## Work function and net spin moment per atom of films that contain manganese

This table holds calculated values for 11 films that contain manganese. It gives their work function and net spin moment per atom. RPBE in VASP was used. The crystal structures were relaxed beforehand with a different method, PBE.

```
crystal	crystal structure	film	work function (eV)	net moment per atom (μB)
Mn3BP2(001)	–	9 Å, B at the surface	4.4	0.7
Mn3AsP2(001)	–	9 Å, As at the surface	4.7	1.0
MnZnPd2(110)	Pmmm	9.0 Å	4.4	1.1
MgMnGe(100)	P4/nmm	3.9 Å	3.9	1.1
MnPt3(111)	Cu3Au type	9.1 Å	5.0	1.1
Nb5V2Mn3(010)	–	11 Å, V at the surface	4.5	0.1
MnP(001)	–	9 Å, P at the surface	4.8	0.9
Nb5Mn3Fe2(010)	–	11 Å, Fe at the surface	4.1	0.4
MnFeTe2(11-20)	P-3m1	8.3 Å	4.6	1.7
MnAlAu2(110)	Heusler	6.8 Å	4.4	1.1
Mn3SbP2(001)	–	9 Å, Sb at the surface	4.6	1.1
```

The net spin moment per atom ranges from 0.1 μB for Nb5V2Mn3(010) to 1.7 μB for MnFeTe2(11-20). In this table, the work function does not follow the net spin moment per atom in any clear way.